For 8 crystals that contain niobium, the formation energy, minimum optical phonon frequency and density of states near the Fermi level were calculated with PBE in VASP. The values are given below.

\begin{tabular}{lrrrr}
\hline
crystal & structure & formation energy (eV/atom) & min. optical phonon at Γ (cm⁻¹) & DOS within 0.2 eV of the Fermi level (states/eV per atom) \\
\hline
Ti7Nb & Im-3m & 0.091 & -136.4 & 2.172 \\
Nb4CS2N & P-3m1 & -0.883 & 81.1 & 0.548 \\
TaNb & Cmmm & 0.001 & 112.3 & 1.442 \\
NbAl2Ni & I-4m2 & -0.278 & 129.4 & 0.867 \\
NbGeO4 & Cmmm & -2.100 & 138.0 & 0.249 \\
NbW2Mo & Pm & -0.065 & 141.9 & 0.427 \\
NbAl2Ru3 & P-3m1 & -0.645 & 164.6 & 0.458 \\
TaNb3C4 & Pm-3m & -0.630 & 168.3 & 0.351 \\
\hline
\end{tabular}

Minimum optical phonon frequency: maximum for TaNb3C4 (168.3 cm⁻¹), minimum for Ti7Nb (-136.4 cm⁻¹). A tendency is seen for the minimum optical phonon frequency to be lower in crystals whose density of states near the Fermi level is higher. Against the tendency, the minimum optical phonon frequency of NbAl2Ru3 is higher than that of NbGeO4 (164.6 cm⁻¹ against 138.0 cm⁻¹), although NbAl2Ru3 has the higher density of states near the Fermi level (0.458 states/eV per atom against 0.249 states/eV per atom).

Negative entries in the table of phonon frequencies denote imaginary frequencies. Where they occur, the structure is not stable in this form.